Quantum ESPRESSO 7.5 calculations with rev-vdW-DF2 gave the densities of states near the Fermi level of the 7 crystals that contain cadmium set out in the table. Mean atomic masses are worked out from the formulae alone and are not part of the computed results.

| crystal | structure | DOS within 0.2 eV of the Fermi level (states/eV per atom) | mean atomic mass (u) |
|---|---|---|---|
| CdSiSe2 | P-6m2 | 0.26 | 74.6 |
| CdSiS2 | P-6m2 | 0.20 | 51.2 |
| CdSnSe2 | P4/nmm | 0.26 | 97.3 |
| MgCdSe2 | P4mm | 0.15 | 73.7 |
| CdSiO2 | P-6m2 | 0.06 | 43.1 |
| Cd2Si2P3I3 | Cm | 0.22 | 75.5 |
| MgCdTe2 | P-6m2 | 0.64 | 98.0 |

Mean atomic mass and density of states near the Fermi level broadly go together here: a higher mean atomic mass usually comes with a higher density of states near the Fermi level. It does not hold for MgCdSe2 against CdSiS2: mean atomic mass 73.7 u against 51.2 u, but density of states near the Fermi level 0.15 states/eV per atom against 0.20 states/eV per atom, so the density of states near the Fermi level of MgCdSe2 is lower. For density of states near the Fermi level, the extremes are MgCdTe2 at 0.64 states/eV per atom and CdSiO2 at 0.06 states/eV per atom, the former being the highest and the latter the lowest in the set. Taking only the 4 crystals that contain silicon gives a mean density of states near the Fermi level of 0.18 states/eV per atom. The rest of the table gives 0.35 states/eV per atom.